Densities of states near the Fermi level for a set of crystals of space group Pmm2 that contain silicon

Below are densities of states near the Fermi level for 10 crystals of space group Pmm2 that contain silicon, as obtained from calculations with r2SCAN in GPAW. All structures were first relaxed with PBE and then used as input. Mean atomic mass is given for reference and is fixed by the formula of each crystal.

\begin{tabular}{lrr}
\hline
crystal & mean atomic mass (u) & DOS within 0.2 eV of the Fermi level (states/eV per atom) \\
\hline
Si2GeC & 35 & 0.101 \\
VNi2Si & 49 & 0.691 \\
Ni2SiGe & 55 & 0.295 \\
Zr2HfTiSi4 & 65 & 0.402 \\
TiTaSi2 & 71 & 0.507 \\
ZrTaSi2 & 82 & 0.488 \\
Ta3NbSi4 & 94 & 0.336 \\
Hf2SiC & 99 & 0.342 \\
Ta2SiC & 100 & 0.528 \\
HfTa3Si4 & 104 & 0.397 \\
\hline
\end{tabular}

The highest density of states near the Fermi level in the table belongs to VNi2Si (0.691 states/eV per atom), the lowest to Si2GeC (0.101 states/eV per atom). Density of states near the Fermi level and mean atomic mass show no consistent connection in these data. With almost equal density of states near the Fermi level values, 0.402 states/eV per atom for Zr2HfTiSi4 and 0.397 states/eV per atom for HfTa3Si4, the two differ clearly in mean atomic mass: 65 u against 104 u.